Table of maximum atomic spin moments for crystals of space group C2

r2SCAN calculations in VASP gave the maximum atomic spin moments listed here for 13 crystals of space group C2. These calculations used structures relaxed previously with PBE+U. The mean atomic mass came from the formula, not from the calculations.

| crystal | mean atomic mass (u) | max. spin moment of an atom (μB) |
|---|---|---|
| BaVAgF7 | 42.9 | 1.07 |
| V4CoNiO12 | 28.5 | 1.68 |
| La8V2Ni2O17 | 55.3 | 1.81 |
| VAg4OsO6 | 64.1 | 1.83 |
| SrNiPO5 | 32.2 | 1.84 |
| SrCr2F10 | 29.4 | 1.96 |
| Sr6Cr5O15 | 39.4 | 2.53 |
| SrCr2B2O7 | 27.1 | 2.74 |
| Li5CrSi2O8 | 16.9 | 2.83 |
| NaCoP2O7 | 23.3 | 3.11 |
| Li4Mn3GaO8 | 24.4 | 3.73 |
| Li6TiFe5O12 | 23.4 | 4.09 |
| CaFe2Si4O12 | 24.0 | 4.20 |

Where the mean atomic mass was higher, the maximum atomic spin moment was mostly smaller. Sr6Cr5O15 and V4CoNiO12 did not fit the tendency. Sr6Cr5O15 had the higher mean atomic mass, 39.4 u against 28.5 u, and still the larger maximum atomic spin moment, 2.53 μB against 1.68 μB. The largest maximum atomic spin moment was found for CaFe2Si4O12, at 4.20 μB. The smallest maximum atomic spin moment was that of BaVAgF7, at 1.07 μB.